For 13 films with (100) faces, we calculated the mean nearest-neighbour distance, minimum direct gap and ionisation energy with PBE, using Quantum ESPRESSO 7.5. The results are collected in the table below.

\begin{tabular}{lrrrrr}
\hline
crystal & crystal structure & film & mean nearest-neighbour distance (Å) & minimum direct gap (eV) & ionisation energy (eV) \\
\hline
SrCdGeTe4(100) & P-42m & 21.0 Å & 2.789 & 0.3 & 5.3 \\
Rb2S3(100) & Cmc2\_1 & 15.1 Å & 2.580 & 1.3 & 4.4 \\
Ga5AsP4(100) & Imm2 & 5.9 Å & 2.374 & 0.7 & 5.3 \\
LaCuSeO(100) & P4/nmm & 4.1 Å & 2.354 & 1.1 & 4.0 \\
PbSbBrO2(100) & I4mm & 7.9 Å & 2.342 & 2.0 & 5.5 \\
Ga5As2P3(100) & I-4m2 & 4.0 Å & 2.337 & 1.7 & 5.3 \\
Zn5TeS4(100) & I-4m2 & 4.0 Å & 2.300 & 1.7 & 5.1 \\
BaCaZr2O6(100) & Imm2 & 8.9 Å & 2.118 & 3.5 & 5.9 \\
MgPbO2(100) & P4/nmm & 6.4 Å & 2.071 & 2.2 & 5.5 \\
MgZnF4(100) & P-42\_1m & 7.1 Å & 1.975 & 4.6 & 8.9 \\
InAlN2(100) & Pna2\_1 & 5.8 Å & 1.879 & 1.4 & 5.3 \\
GaAlN2(100) & Pmn2\_1 & 9.5 Å & 1.872 & 2.3 & 5.9 \\
NbVO5(100) & Pmn2\_1 & 5.6 Å & 1.734 & 2.3 & 7.3 \\
\hline
\end{tabular}

At the top of the range in mean nearest-neighbour distance sits SrCdGeTe4(100) with 2.789 Å, and at the bottom NbVO5(100) with 1.734 Å. As a rule, the mean nearest-neighbour distance tends to be smaller where the minimum direct gap is larger. An example that does not fit is PbSbBrO2(100), whose minimum direct gap (2.0 eV) is larger than that of InAlN2(100) (1.4 eV), although its mean nearest-neighbour distance (2.342 Å) is larger than that of InAlN2(100) (1.879 Å).